### Ionisation energy, band gap and surface energy relative to the bulk and H2 for a set of films with (100) faces

The ionisation energy, band gap and surface energy relative to the bulk and H2 were calculated for 8 films with (100) faces. The method is PBEsol. The program is VASP.

```
crystal        crystal structure              film  ionisation energy (eV)  band gap (eV)  surface energy against bulk and H2 (J/m²)
Ge5Sn(100)                 I-4m2   8.2 Å, H-capped                    4.34            0.6                                       0.35
SiGe3Sn2(100)               Imm2   8.3 Å, H-capped                    4.38            0.4                                       0.32
SiGe2Sn(100)              Pmn2_1  10.3 Å, H-capped                    4.46            0.9                                       0.28
SiGeSn(100)                 Imm2   8.2 Å, H-capped                    4.46            0.9                                       0.23
Si5Sn(100)                 I-4m2   5.9 Å, H-capped                    4.55            1.0                                       0.19
GeSn(100)                   Pmma   6.5 Å, H-capped                    4.56            0.9                                       0.35
SiSn(100)                   Imm2   6.3 Å, H-capped                    4.65            1.3                                       0.24
SiGe(100)                   Imm2   3.9 Å, H-capped                    4.98            2.0                                       0.23
```

Crystals with a higher surface energy relative to the bulk and H2 mostly have a smaller band gap. GeSn(100) is an exception. Its surface energy relative to the bulk and H2 is higher than that of SiGe3Sn2(100) (0.35 J/m² against 0.32 J/m²). But its band gap is larger: 0.9 eV against 0.4 eV.